# Calculated transverse speed of sound, elastic constant C12, elastic constant C11 and Poisson's ratio of crystals of space group P2_13

The table lists transverse speed of sound, elastic constant C12, elastic constant C11 and Poisson's ratio for 12 crystals of space group P2_13, calculated with PET-MAD-S 1.6 in UPET.

| crystal | transverse speed of sound (km/s) | C12 (GPa) | C11 (GPa) | Poisson's ratio |
|---|---|---|---|---|
| PtSbAs | 2.47 | 60 | 217.6 | 0.260 |
| AlRu | 3.27 | 130 | 298.1 | 0.308 |
| FeSi | 4.54 | 136 | 375.1 | 0.243 |
| RuSi | 2.92 | 133 | 219.6 | 0.312 |
| NiSi | 1.65 | 157 | 176.8 | 0.448 |
| BaPtPb | 1.10 | 37 | 59.3 | 0.385 |
| CoSi | 4.18 | 135 | 369.4 | 0.263 |
| OsPb | 1.51 | 95 | 205.5 | 0.363 |
| PdSi | 1.63 | 136 | 171.1 | 0.432 |
| RuGe | 2.58 | 124 | 205.8 | 0.308 |
| IrSi | 2.39 | 171 | 298.6 | 0.336 |
| BaPtSn | 1.43 | 49 | 79.6 | 0.370 |

Crystals whose elastic constant C11 is higher tend to have a higher transverse speed of sound as well. Compared with RuSi, IrSi has a higher elastic constant C11 (298.6 GPa, 219.6 GPa) and still a lower transverse speed of sound (2.39 km/s, 2.92 km/s).